## Crystals of space group I-4m2: calculated Poisson's ratio and density

I ran PET-OMAD-S calculations in UPET for 12 crystals of space group I-4m2, and the table gives the Poisson's ratio and density that came out of them.

```
crystal     Poisson's ratio  density (g/cm³)
LuYV2O8                0.32             5.24
MoGeO4                 0.37             5.47
Si5Sn                  0.29             3.24
AlIn2Sb2As             0.29             5.21
AlIn2Sb2N              0.34             5.64
Be2HgTe2Se             0.29             6.41
Be5SeS4                0.23             2.85
HfNiRuSi2              0.30             9.27
Al2GaSb2As             0.27             4.58
Ga3BiN2                0.39             7.35
ZrHfSi2O8              0.29             5.81
W2Si3C5                0.39             7.51
```

I find the highest density for HfNiRuSi2, 9.27 g/cm³, and the lowest for Be5SeS4, 2.85 g/cm³. As a tendency, the Poisson's ratio and the density rise together in this table. Compare LuYV2O8 with Be2HgTe2Se. Although LuYV2O8 has the higher Poisson's ratio, 0.32 against 0.29, its density of 5.24 g/cm³ is lower than that of Be2HgTe2Se, 6.41 g/cm³. The tendency is likewise broken by MoGeO4 and HfNiRuSi2: the Poisson's ratio is higher for MoGeO4 (0.37) than for HfNiRuSi2 (0.30), but the density is lower for MoGeO4 (5.47 g/cm³) than for HfNiRuSi2 (9.27 g/cm³).